Mean nearest-neighbour distance, density of states near the Fermi level and density across crystals of space group Cmcm

Using CP2K at the PBE level, we have calculated the mean nearest-neighbour distance, density of states near the Fermi level and density of 8 crystals of space group Cmcm, and the table below sets them side by side. Unlike the other columns, the mean atomic mass is not calculated but simply read off from the formula.

| crystal | mean nearest-neighbour distance (Å) | mean atomic mass (u) | DOS within 0.2 eV of the Fermi level (states/eV per atom) | density (g/cm³) |
|---|---|---|---|---|
| TiAl | 2.655 | 37 | 0.8 | 3.756 |
| ZrAl | 2.778 | 59 | 0.7 | 4.936 |
| BaNiSeO | 2.291 | 73 | 0.7 | 5.794 |
| HfAl | 2.758 | 103 | 0.6 | 8.964 |
| CaSn | 3.120 | 79 | 0.5 | 4.260 |
| LaNiSi2 | 2.550 | 63 | 0.4 | 5.770 |
| LiBi2 | 3.277 | 142 | 0.4 | 8.350 |
| ZrSi | 2.600 | 60 | 0.3 | 5.598 |

The density ranges from 3.756 g/cm³ for TiAl up to 8.964 g/cm³ for HfAl. On the whole, crystals with a higher mean atomic mass also tend to have a higher density, although the trend is not without exceptions. The tendency does not hold for CaSn and LaNiSi2. With a higher mean atomic mass (79 u against 63 u), CaSn still has a lower density (4.260 g/cm³ against 5.770 g/cm³). The lower density of CaSn compared with LaNiSi2 comes entirely from the room its atoms occupy, a volume per atom of 30.9 Å³ against 18.3 Å³. This more than offsets the heavier atoms of CaSn, as density is mean atomic mass over volume per atom.